Crystals that contain zinc, calculated mean nearest-neighbour distance and minimum direct gap

For 12 crystals that contain zinc, the mean nearest-neighbour distance and minimum direct gap were calculated with MS2 in GPAW. The values are given below. The mean atomic mass is not a calculated result. It follows from the formula.

```
crystal            mean nearest-neighbour distance (Å)  mean atomic mass (u)  minimum direct gap (eV)
ZnS (P6_3mc)                                     2.335                    49                      2.5
ZnS (zinc blende)                                2.336                    49                      2.5
MgZnSeS (P3m1)                                   2.430                    50                      2.2
MgZnSe2 (P3m1)                                   2.481                    62                      2.1
ZnIn2S4 (spinel)                                 2.444                    60                      1.9
Zn5CdSe2S4 (P3m1)                                2.364                    60                      1.7
ZnSiAs2 (I-42d)                                  2.384                    61                      1.4
ZnCd2Se3 (I-4m2)                                 2.554                    88                      1.1
Zn3Te2Se (P3m1)                                  2.535                    88                      1.0
ZnO (zinc blende)                                1.976                    41                      0.6
ZnCdHgTe3 (P3m1)                                 2.717                   127                      0.4
ZnCdHgSe3 (P3m1)                                 2.549                   103                      0.3
```

The largest mean nearest-neighbour distance in the table is found for ZnCdHgTe3 (2.717 Å), the smallest for ZnO (1.976 Å). As a rule, the mean nearest-neighbour distance rises with the mean atomic mass in this table. Against the tendency, the mean nearest-neighbour distance of Zn5CdSe2S4 is smaller than that of MgZnSeS (2.364 Å against 2.430 Å), although Zn5CdSe2S4 has the higher mean atomic mass (60 u against 50 u).